### Calculated lattice parameter a, c-axis thermal expansion coefficient at 300 K and heat capacity at 300 K of crystals of space group P4/mmm that contain nitrogen

This table brings together 9 crystals of space group P4/mmm that contain nitrogen and reports their lattice parameter a, c-axis thermal expansion coefficient at 300 K and heat capacity at 300 K, which we compute with PET-OMAD-S in UPET 0.3.1.

| crystal | a (Å) | c-axis thermal expansion coefficient at 300 K (×10⁻⁶/K) | isobaric heat capacity at 300 K (J/(K·mol of atoms)) |
|---|---|---|---|
| ScAlN2 | 3.0306 | 17.10 | 19.14 |
| HfTiCN | 3.1056 | 6.88 | 18.68 |
| Hf2CN | 3.2189 | 6.20 | 19.39 |
| Zr2CN | 3.2586 | 6.05 | 19.28 |
| Hf3TiN4 | 3.1380 | 5.88 | 19.63 |
| HfTaCN | 3.1520 | 4.76 | 19.17 |
| ZrTaCN | 3.1689 | 4.55 | 19.18 |
| ZrHf3N4 | 3.1891 | 4.53 | 19.74 |
| TiTaCN | 3.0765 | 3.49 | 18.56 |

Of all entries, ScAlN2 shows the largest c-axis thermal expansion coefficient at 300 K (17.10 ×10⁻⁶/K), while TiTaCN shows the smallest (3.49 ×10⁻⁶/K). Across the table, the lattice parameter a and the c-axis thermal expansion coefficient at 300 K appear unrelated.